Listed below are 16 crystals that contain copper. For each, the minimum optical phonon frequency and volume per atom were calculated with r2SCAN, using the unnamed code.

| crystal | structure | min. optical phonon at Γ (cm⁻¹) | volume per atom (Å³) |
|---|---|---|---|
| GaCuHg2S4 | I-4 | 36 | 21.98 |
| Cu3As | ReO3 type | −97 | 23.24 |
| BaCu2O2 | I4_1/amd | 50 | 16.47 |
| CuSe | P4_2/mmc | 110 | 20.90 |
| ThKCuS3 | Cmcm | 49 | 25.11 |
| SrCu2N2 | P2/m | 71 | 13.97 |
| ZnInCuSe3 | Cm | 53 | 23.95 |
| Cu2Mo | P6/mmm | 76 | 12.77 |
| GaCuHg2Se4 | I-4 | 29 | 25.38 |
| ScAlCu2SeS3 | P1 | 65 | 20.31 |
| La2CuPd | P4/mmm | 48 | 24.47 |
| Cu2HgSnTe4 | I-42m | 36 | 30.27 |
| Ti2CuRu | P4/mmm | 143 | 14.33 |
| ZnCu2PbSe4 | I-42m | 56 | 23.92 |
| MnCu2SiS4 | Pmn2_1 | 61 | 18.40 |
| MgCu2 | cubic Laves | 112 | 14.05 |

The largest value of the minimum optical phonon frequency is 143 cm⁻¹, for Ti2CuRu. The smallest is −97 cm⁻¹, for Cu3As. In most cases, the crystal with the larger volume per atom has the lower minimum optical phonon frequency. Some pairs break this pattern.

ThKCuS3 and Cu3As form an exception. The volume per atom of ThKCuS3 is 25.11 Å³, against 23.24 Å³ for Cu3As. The minimum optical phonon frequency of ThKCuS3 is 49 cm⁻¹, which is higher than the −97 cm⁻¹ of Cu3As. Another exception is the pair of CuSe and BaCu2O2. CuSe has the larger volume per atom, with 20.90 Å³ against 16.47 Å³. Yet the minimum optical phonon frequency of CuSe is higher, with 110 cm⁻¹ against 50 cm⁻¹. Some phonon frequencies in the table may be negative. These are imaginary frequencies. Their presence means that the structure is unstable in the form given. Some crystals in this list exist only on paper. The calculations do not show whether they can be made.